Point defects in crystals that contain arsenic, maximum shift of a host atom and outward shift of the neighbours

Calculated maximum shift of a host atom and outward shift of the neighbours of 15 point defects in crystals that contain arsenic are given below. Method: MACE-MPA-0. Program: MACE 0.3.16.

```
crystal	crystal structure	defect	max. shift of a host atom (Å)	mean outward shift of neighbours (Å)
Al2GaAsP2	Imm2	Al-on-Ga antisite, cell of 30 atoms	0.02	-0.009
In4Sb2AsP	R3m	P-on-As antisite, cell of 32 atoms	0.13	-0.075
GaBAs2	R3m	Ga-on-As antisite (next to 1 B), cell of 28 atoms	0.28	0.278
Al5As4P	Cm	As vacancy (site 4 of 4), cell of 29 atoms	0.40	-0.354
AlGa5As6	R3	As-on-Al antisite, cell of 48 atoms	0.07	0.065
Al2AsP	P3m1	P-on-Al antisite (next to 3 As and 1 P), cell of 36 atoms	0.11	-0.072
Al4Ga2Sb3As2P	Pm	Al-on-As antisite (site 2 of 2), cell of 48 atoms	0.10	0.054
AlGaSbAs	Pmm2	As-on-Ga antisite, cell of 32 atoms	0.11	0.078
Ga3In4Sb3As4	Cm	Ga vacancy (site 2 of 3), cell of 27 atoms	0.46	-0.225
Ga3In2As4P	R3m	Ga vacancy (site 1 of 3), cell of 29 atoms	0.31	-0.204
Ga4SbAs3	P-43m	As vacancy, cell of 31 atoms	0.62	-0.457
Ga3SbAsP	P3m1	Ga vacancy (next to 3 P and 1 Sb), cell of 23 atoms	2.18	-0.514
AlGa4As5	Imm2	As vacancy (next to 1 Al and 3 Ga), cell of 29 atoms	0.52	-0.428
AsPTe3	–	Te-on-P antisite, sheet, cell of 30 atoms	0.35	0.212
Al3GaAsP3	Pmm2	As-on-P antisite (site 1 of 3), cell of 32 atoms	0.07	0.066
```

The table shows a tendency toward a smaller maximum shift of a host atom in crystals with a larger outward shift of the neighbours. One exception: the Ga-on-As antisite in GaBAs2, with outward shift of the neighbours 0.278 Å, has a maximum shift of a host atom of 0.28 Å, while the Al-on-Ga antisite in Al2GaAsP2, with outward shift of the neighbours -0.009 Å, has 0.02 Å. So the Ga-on-As antisite in GaBAs2 has the larger outward shift of the neighbours but its maximum shift of a host atom is larger. Of the crystals listed, the Ga vacancy in Ga3SbAsP has the largest maximum shift of a host atom and the Al-on-Ga antisite in Al2GaAsP2 the smallest.